The table lists 9 point defects in crystals that contain nitrogen with their maximum gap near the Fermi level and maximum atomic spin moment. I calculated all values with r2SCAN in VASP. Structures had been relaxed with PBEsol prior to these runs.

| crystal | crystal structure | defect | max. gap near the Fermi level (eV) | max. spin moment of an atom (μB) |
|---|---|---|---|---|
| GaAlN2 | R-3m | Al vacancy, cell of 31 atoms | 2.0 | 0.30 |
| MgSiN2 | I-42d | Mg vacancy, cell of 31 atoms | 2.7 | 0.34 |
| La3Al3N2O6 | Cm | Al vacancy (4-fold site), cell of 27 atoms | 1.5 | 0.82 |
| Si3Ge3N8 | R3 | N vacancy (next to 3 Si), cell of 27 atoms | 1.8 | 0.11 |
| Al5GaN6 | P31m | N interstitial, cell of 37 atoms | 1.7 | 0.45 |
| Sr2NCl | R-3m | Sr vacancy, +1% biaxial strain in the (0001) plane, cell of 27 atoms | 1.8 | 0.42 |
| AlGa3In4N8 | P-4 | Ga vacancy (site 2 of 2), cell of 31 atoms | 0.4 | 0.24 |
| Al3NO3 | R-3m | C-doped, cell of 28 atoms | 2.7 | 0.39 |
| Si3N4 | P6_3/m | Sb-doped, cell of 28 atoms | 1.8 | 0.22 |

Mean maximum gap near the Fermi level: 1.4 eV for the 3 crystals that contain gallium, 2.1 eV for all others. Sorting by maximum atomic spin moment does not bring the maximum gap near the Fermi level into any recognisable order.